Crystals that contain calcium and their band gap, maximum zone-centre phonon frequency without LO shift and density

The band gap, maximum zone-centre phonon frequency without LO shift and density shown here for 10 crystals that contain calcium were not measured but calculated, with r2SCAN as implemented in GPAW.

```
crystal	structure	band gap (eV)	max. phonon at Γ, no LO shift (cm⁻¹)	density (g/cm³)
CaAlSi	P-6m2	0.00	456.79	2.4
CaSi2	R-3m	0.00	424.65	2.4
CaAl2S4	spinel	2.88	399.65	2.5
CaGa2As2	R-3m	0.19	286.32	4.7
CaRh2	cubic Laves	0.00	257.08	7.6
CaGa2	cubic Laves	0.00	225.27	4.8
CaAuAs	P6_3/mmc	0.00	215.74	7.7
CaCd2As2	P-3m1	0.75	188.85	5.7
Ca3AsI3	Pm-3m	1.68	183.04	3.9
CaPb3	Cu3Au type	0.00	150.77	9.3
```

Crystals with a higher density generally had a lower maximum zone-centre phonon frequency without LO shift. A comparison of CaRh2 and Ca3AsI3 gave a contrary result: CaRh2 had a higher density (7.6 g/cm³, against 3.9 g/cm³ for Ca3AsI3), but its maximum zone-centre phonon frequency without LO shift was higher (257.08 cm⁻¹, against 183.04 cm⁻¹).